### Crystals that contain silicon: isotopically pure lattice thermal conductivity at 300 K and Debye temperature

This table holds calculated isotopically pure lattice thermal conductivity at 300 K and Debye temperature for 6 crystals that contain silicon. The method is PET-OMAD-S, the program UPET 0.3.1.

```
crystal                lattice thermal conductivity at 300 K, single isotopes (W/(m K))  elastic Debye temperature (K)
Si7SnC8 (F-43m)                                                                  172.78                         907.84
NbRhSi (half-Heusler)                                                             36.55                         437.07
Si7Ge5 (P3m1)                                                                     44.08                         423.36
Si3Ge (R3m)                                                                       69.49                         470.11
Si9Ge (Imm2)                                                                      45.50                         522.06
SiS2 (I-42d)                                                                       8.80                         298.40
```

In most cases, the crystals with the higher Debye temperature also have the higher isotopically pure lattice thermal conductivity at 300 K. Compare NbRhSi with Si7Ge5: Debye temperature 437.07 K against 423.36 K, isotopically pure lattice thermal conductivity at 300 K 36.55 W/(m K) against 44.08 W/(m K). The Debye temperature of NbRhSi is higher, and still its isotopically pure lattice thermal conductivity at 300 K is lower. Si7SnC8 has the highest Debye temperature, 907.84 K, and SiS2 the lowest, 298.40 K.